This table holds calculated mean nearest-neighbour distance and formation energy for 9 crystals of space group P-62m. The calculations used PET-OMat-S and were run in UPET 0.3.1. The mean atomic mass is fixed by the formula of each crystal, so it is not an output of the calculations.

| crystal | mean nearest-neighbour distance (Å) | mean atomic mass (u) | formation energy (eV/atom) |
|---|---|---|---|
| MnFeP | 2.291 | 47 | -0.595 |
| FeCoP | 2.212 | 49 | -0.533 |
| CoNiP | 2.214 | 50 | -0.498 |
| YAlCu | 2.735 | 60 | -0.463 |
| Ni6Sn2P | 2.336 | 69 | -0.286 |
| TaP | 2.435 | 106 | -0.304 |
| HfTiTe2 | 2.850 | 120 | -0.638 |
| ZrHfSn | 2.926 | 129 | -0.404 |
| W6Si2Ge | 2.598 | 137 | 0.109 |

Of the crystals in the table, ZrHfSn has the largest mean nearest-neighbour distance, at 2.926 Å, and FeCoP has the smallest mean nearest-neighbour distance, at 2.212 Å. Where the mean nearest-neighbour distance is larger, the mean atomic mass is mostly higher too. Against this trend, YAlCu has a mean atomic mass of 60 u, which is lower than the 106 u of TaP, although its mean nearest-neighbour distance of 2.735 Å is larger than the 2.435 Å of TaP.